Crystals that contain selenium: formation energy, mean nearest-neighbour distance and density of states near the Fermi level

Below are 8 crystals that contain selenium. For each one the table gives the formation energy, mean nearest-neighbour distance and density of states near the Fermi level, as calculated with PW91 in GPAW.

| crystal | structure | formation energy (eV/atom) | mean nearest-neighbour distance (Å) | DOS within 0.2 eV of the Fermi level (states/eV per atom) |
|---|---|---|---|---|
| Ni2SeS | P3m1 | -0.2793 | 2.2122 | 0.99 |
| Cr2SeS | P3m1 | -0.2848 | 2.4140 | 0.69 |
| TaCdSe2 | P-6m2 | -0.5966 | 2.7028 | 0.60 |
| TaPbSe2 | P-6m2 | -0.6765 | 2.7250 | 0.42 |
| ScAgSe2 | P4/mmm | -0.9635 | 2.7592 | 0.34 |
| GaSe | NiAs type | -0.3842 | 2.7819 | 0.30 |
| ZnSe | rock salt | -0.4191 | 2.6801 | 0.29 |
| AgBiSe2 | P4/mmm | -0.1708 | 2.8808 | 0.28 |

On the whole, mean nearest-neighbour distance and density of states near the Fermi level pull in opposite directions here: where the mean nearest-neighbour distance is larger, the density of states near the Fermi level is usually lower. Exceptions exist. Take TaPbSe2: its mean nearest-neighbour distance, 2.7250 Å, is larger than that of ZnSe, 2.6801 Å. Yet its density of states near the Fermi level, 0.42 states/eV per atom, is higher than that of ZnSe, 0.29 states/eV per atom.